We calculated the density, volume per atom and formation energy of 10 crystals of space group I-42m with MACE-MPA-0, using MACE. The results are collected in the table.

```
crystal     density (g/cm³)  volume per atom (Å³)  formation energy (eV/atom)
SrLaTi2O6               5.6                  12.3                       -3.36
LaTi2O6                 4.7                  13.1                       -3.08
CaZr2PbO6               6.2                  14.1                       -2.96
NaHf2SbO6               7.5                  13.3                       -2.72
SrCaPb2Se6              5.3                  32.1                       -0.83
Mg2GaCuTe4              4.6                  31.5                       -0.58
Al2CuAgTe4              5.1                  29.9                       -0.35
CdCu2SiTe4              5.6                  29.1                       -0.21
Al3GaSb4                4.4                  29.9                       -0.17
In2CdGeBi4              6.9                  37.6                        0.10
```

As a rule, the volume per atom is larger where the formation energy is higher, though the rule is not strict. One exception is CdCu2SiTe4. Its formation energy is higher than that of SrCaPb2Se6 (-0.21 eV/atom against -0.83 eV/atom), and still its volume per atom, at 29.1 Å³, is smaller than that of SrCaPb2Se6, at 32.1 Å³.

The mean formation energy is -3.03 eV/atom for the 4 crystals that contain oxygen and -0.34 eV/atom for all others. The highest formation energy in the table belongs to In2CdGeBi4, at 0.10 eV/atom. The lowest belongs to SrLaTi2O6, at -3.36 eV/atom.